The rows hold 12 crystals of two elements. Their density and volume per atom are calculated values, obtained with AM05 in SIESTA 5.4.2. The mean atomic mass was not computed. It is read off the chemical formula.

\begin{tabular}{lrrrr}
\hline
crystal & structure & density (g/cm³) & mean atomic mass (u) & volume per atom (Å³) \\
\hline
TiAu4 & I4/m & 16.796 & 167 & 16.526 \\
BiSb & rock salt & 8.648 & 165 & 31.753 \\
BiSb & wurtzite & 6.631 & 165 & 41.412 \\
CaPt2 & cubic Laves & 13.012 & 143 & 18.302 \\
Hg2O & Pn-3m & 10.300 & 139 & 22.419 \\
PbS & zinc blende & 5.503 & 120 & 36.101 \\
CsBr & rock salt & 3.657 & 106 & 48.311 \\
AlSb & Pa-3 & 4.604 & 74 & 26.824 \\
HfB2 & P6/mmm & 11.364 & 67 & 9.746 \\
FeCl2 & rutile & 3.517 & 42 & 19.948 \\
AlP & wurtzite & 2.317 & 29 & 20.765 \\
Li2F & CdI2 type & 1.480 & 11 & 12.300 \\
\hline
\end{tabular}

At the top for density stands TiAu4, with 16.796 g/cm³. At the bottom stands Li2F, with 1.480 g/cm³. Where the density is higher, the mean atomic mass is mostly higher too. One exception is HfB2. Its density is higher than that of BiSb (wurtzite), 11.364 g/cm³ against 6.631 g/cm³. Yet its mean atomic mass is lower, 67 u against 165 u. The density of BiSb (wurtzite) is below that of HfB2, though BiSb (wurtzite) has the heavier atoms. Each atom of BiSb (wurtzite) takes 41.412 Å³, against 9.746 Å³. Since density is mean atomic mass divided by volume per atom, that is the whole reason.